### Comparing bulk modulus, formation energy and mean nearest-neighbour distance across crystals of four elements

We calculated the bulk modulus, formation energy and mean nearest-neighbour distance of 6 crystals of four elements with PBEsol. The calculations were run in VASP. The results are in the table. The column with the mean atomic mass needs no calculation. The formula is enough to find it.

```
crystal,structure,mean atomic mass (u),bulk modulus (GPa),formation energy (eV/atom),mean nearest-neighbour distance (Å)
Al3SbAs3P,Pm,57.31,52,-0.20,2.4576
Mg4AgAu3Sb4,P-43m,106.92,76,-0.40,2.7752
TaCu3TeSe3,R3m,92.01,39,-0.42,2.4472
Cd3HgSeS3,Pm,89.12,58,-0.50,2.5440
Mg2AlCuSe4,I-42m,56.88,58,-0.89,2.4483
Sr2ZrHfO6,P4/mmm,54.09,170,-3.42,2.2221
```

The mean nearest-neighbour distance is largest for Mg4AgAu3Sb4, at 2.7752 Å. It is smallest for Sr2ZrHfO6, at 2.2221 Å. The mean nearest-neighbour distance and the mean atomic mass tend to rise together. A crystal with a larger mean nearest-neighbour distance usually has a higher mean atomic mass too. An exception is Al3SbAs3P. Its mean nearest-neighbour distance is larger than that of TaCu3TeSe3, at 2.4576 Å against 2.4472 Å. Its mean atomic mass is lower, though, at 57.31 u against 92.01 u. Al3SbAs3P and TaCu3TeSe3 have almost the same mean nearest-neighbour distance, 2.4576 Å and 2.4472 Å. But their mean atomic mass is clearly different: 57.31 u for Al3SbAs3P and 92.01 u for TaCu3TeSe3.